Below are 10 crystals that contain vanadium. Their shear modulus and bulk modulus were computed at the MACE-MPA-0 level with MACE.

```
crystal      structure  shear modulus (GPa)  bulk modulus (GPa)
VCrSe4            Imma                   10               36.22
NbVO4             Pmma                   19               94.15
HfVS4               Pc                   27               48.87
TaVB2            P-6m2                   43              167.49
HfV2NiSi4           Pm                   46              155.91
Hf2VRh        I4_1/amd                   56              133.79
HfV3O8            Immm                   90              217.40
VCr3Si4             R3                   91              174.28
Ta3Nb2VAsP5         Cm                  119              200.65
VMoN2             Pmm2                  147              338.57
```

A tendency appears when we sort by the shear modulus. As the shear modulus becomes higher, the bulk modulus mostly becomes higher. An example against the trend is Hf2VRh compared with TaVB2. With 56 GPa against 43 GPa, Hf2VRh has the higher shear modulus. Its bulk modulus, however, is lower: 133.79 GPa against 167.49 GPa. Look at the column for the bulk modulus. Its largest entry, 338.57 GPa, is that of VMoN2. Its smallest entry, 36.22 GPa, is that of VCrSe4.